**Table: defect formation energy and outward shift of the neighbours of point defects in crystals that contain germanium**

Calculated defect formation energy and outward shift of the neighbours for 20 point defects in crystals that contain germanium are tabulated here. Method: MACE-MPA-0, program: MACE.

```
crystal    crystal structure                                             defect  defect formation energy (eV)  mean outward shift of neighbours (Å)
GeSe2                  I-42d                       Ge vacancy, cell of 23 atoms                           2.2                                  -0.6
SiGe2Sn                   Pm         Sn vacancy (site 1 of 3), cell of 23 atoms                           1.4                                  -0.4
CaGa2GeTe             P6_3mc                Ga-on-Te antisite, cell of 30 atoms                           1.1                                  -0.4
Si3GeC2                   C2                 C-on-Ge antisite, cell of 36 atoms                          -1.5                                  -0.3
Si4GeSn3                  P2         Si vacancy (site 2 of 3), cell of 31 atoms                           1.0                                  -0.3
SiGe3                  P-4m2                       Si vacancy, cell of 31 atoms                           1.9                                  -0.3
SiGe5AsP5                  –   P vacancy (site 2 of 5), sheet, cell of 35 atoms                           1.9                                  -0.2
Si2Ge                     Cm         Si vacancy (site 1 of 8), cell of 23 atoms                           2.3                                  -0.2
Ta5Ge3                I4/mcm         Ta vacancy (4-fold site), cell of 31 atoms                           1.2                                  -0.2
Ge2Sn                   P3m1  Ge-on-Sn antisite (site 3 of 4), cell of 36 atoms                          -0.3                                  -0.1
PdIrGe                P4/nmm                Pd-on-Ir antisite, cell of 24 atoms                          -0.7                                  -0.1
Si2GeSn                 P3m1                Si-on-Ge antisite, cell of 36 atoms                           0.0                                   0.0
PdGe                    Pnma                       Ge vacancy, cell of 31 atoms                           1.3                                   0.0
Ge6Te5Se                  Cm         Ge vacancy (site 2 of 6), cell of 35 atoms                           0.1                                   0.0
Si2GeC                    P1          C vacancy (site 2 of 3), cell of 35 atoms                           0.5                                   0.0
Si3GeO8                 Cmmm  Ge-on-Si antisite (site 1 of 2), cell of 24 atoms                           3.1                                   0.1
Si9Ge3N16                 P1  Ge-on-Si antisite (site 4 of 9), cell of 28 atoms                           2.5                                   0.1
IrGeP                 Pmn2_1                Ge-on-Ir antisite, cell of 24 atoms                           2.2                                   0.1
GeSn                wurtzite                Sn-on-Ge antisite, cell of 36 atoms                           0.1                                   0.1
Si3Ge3N8                R-3m                       Si vacancy, cell of 27 atoms                           8.7                                   0.1
```

The defect formation energy is highest for the Si vacancy in Si3Ge3N8 and lowest for the C-on-Ge antisite in Si3GeC2, at 8.7 eV and -1.5 eV. Knowing the outward shift of the neighbours of a crystal here says little about its defect formation energy.